Table of Fermi velocity and density of states near the Fermi level for crystals of two elements

The table lists 9 crystals of two elements with their Fermi velocity and density of states near the Fermi level. All values were calculated with optB88-vdW in CP2K. Before these calculations, all structures had been relaxed with r2SCAN.

```
crystal             mean Fermi velocity (×10⁵ m/s)  DOS within 0.2 eV of the Fermi level (states/eV per atom)
MgB (P6_3/mmc)                                10.2                                                       0.24
NbC (rock salt)                                8.0                                                       0.37
AgB (P6_3/mmc)                                 6.0                                                       0.23
MoB (Cmcm)                                     5.8                                                       0.45
LiB (P6_3/mmc)                                 5.8                                                       0.15
RuMo (WC type)                                 5.2                                                       0.91
MgZr (R-3m)                                    4.3                                                       0.58
HgPt3 (Cu3Au type)                             3.8                                                       1.01
YHg (CsCl type)                                3.0                                                       1.22
```

As a rule, the density of states near the Fermi level is lower where the Fermi velocity is higher. The rule does not always hold. LiB and NbC are a counterexample. With 8.0 ×10⁵ m/s against 5.8 ×10⁵ m/s, NbC has the higher Fermi velocity. But its density of states near the Fermi level is higher: 0.37 states/eV per atom, against 0.15 states/eV per atom for LiB. Split the table in two. The 4 crystals that contain boron have a mean density of states near the Fermi level of 0.27 states/eV per atom. The remaining ones average 0.82 states/eV per atom.